Results for crystals of space group P6_3/mmc: formation energy and mean nearest-neighbour distance

We calculated the formation energy and mean nearest-neighbour distance of 9 crystals of space group P6_3/mmc. The calculations used r2SCAN and were run in VASP.

| crystal | formation energy (eV/atom) | mean nearest-neighbour distance (Å) |
|---|---|---|
| Cr3Ge | 0.249 | 2.45 |
| RuMoN2 | −0.040 | 2.14 |
| Cr2AlC | −0.067 | 2.13 |
| LiAg3 | −0.122 | 2.84 |
| LiIn3 | −0.187 | 3.16 |
| Li3Bi | −0.540 | 2.84 |
| TaC | −0.583 | 2.14 |
| CaCuSb | −0.790 | 2.80 |
| Ti2InN | −1.227 | 2.32 |

In this table, the formation energy and the mean nearest-neighbour distance show no clear relation.